In the table below are the degree of spin polarisation near the Fermi level and maximum atomic spin moment of 10 crystals that contain copper. These values were not taken from elsewhere but calculated by us with LDA (VWN) in FLEUR. Structural relaxation had already been carried out with PBE before these values were calculated. Unlike the other columns, the mean atomic mass was not calculated but taken from the formula of each crystal.

```
crystal            degree of spin polarisation (%)  mean atomic mass (u)  max. spin moment of an atom (μB)
Co2Cu (P4/mmm)                                81.0                 60.47                             1.738
Co3Cu (R-3m)                                  67.3                 60.09                             1.671
CoNiCu2 (Cmmm)                                66.5                 61.18                             1.616
Co2NiCu (P-6m2)                               65.7                 60.03                             1.670
Mn2ZnCu (P4/mmm)                              60.6                 59.70                             3.143
CoNi2Cu3 (Pmmm)                               55.0                 61.16                             1.708
Co2NiCu4Pt (P4mm)                             53.8                 78.23                             1.663
Fe2CoCu (P2/m)                                48.9                 58.54                             2.467
Al2CoCu2 (R3m)                                36.4                 48.00                             0.849
MnCu5 (P2/m)                                  33.6                 62.11                             3.233
```

Within this set, the degree of spin polarisation near the Fermi level does not follow the maximum atomic spin moment in any recognisable way. Although the maximum atomic spin moment of Co2Cu (1.738 μB) is very close to that of CoNi2Cu3 (1.708 μB), the two differ clearly in degree of spin polarisation near the Fermi level, with 81.0 % against 55.0 %. The maximum atomic spin moment ranges from 0.849 μB for Al2CoCu2 up to 3.233 μB for MnCu5.